### Calculated values for crystals of space group F-43m: effective hole mass and longitudinal speed of sound

Collected below are the effective hole mass and longitudinal speed of sound of 11 crystals of space group F-43m, obtained from PBEsol calculations carried out with the unnamed code. The column for mean atomic mass stands apart from the others, being derived from the formula rather than calculated.

| crystal | mean atomic mass (u) | hole mass (mₑ) | longitudinal speed of sound (km/s) |
|---|---|---|---|
| MgIn4HgS8 | 67 | 1.143 | 4.5 |
| Mg4SiGeO8 | 23 | 2.121 | 8.9 |
| Mg4TiSiO8 | 22 | 2.185 | 9.0 |
| SiPb6O8 | 93 | 2.088 | 2.9 |
| BaSrZrTiO6 | 46 | 1.197 | 7.3 |
| Al6GaBP8 | 31 | 0.329 | 7.8 |
| BaTaAlPbO6 | 65 | 0.842 | 6.0 |
| ZrMnIrGe | 103 | 0.245 | 5.2 |
| Na4WMoO8 | 36 | 5.051 | 4.7 |
| TiZn4SiO8 | 33 | 1.200 | 7.0 |
| TiNi4SiO8 | 31 | 1.613 | 7.5 |

The longitudinal speed of sound ranges from 2.9 km/s for SiPb6O8 to 9.0 km/s for Mg4TiSiO8. The table shows a general tendency for the longitudinal speed of sound to decrease with increasing mean atomic mass, even if individual crystals depart from it.

Counter to this trend, the mean atomic mass of BaTaAlPbO6 (65 u) is higher than that of Na4WMoO8 (36 u), and yet the longitudinal speed of sound of BaTaAlPbO6 (6.0 km/s) is higher than that of Na4WMoO8 (4.7 km/s). Splitting the table, one finds a mean longitudinal speed of sound of 7.7 km/s among the 4 crystals that contain titanium and of 5.7 km/s among the others.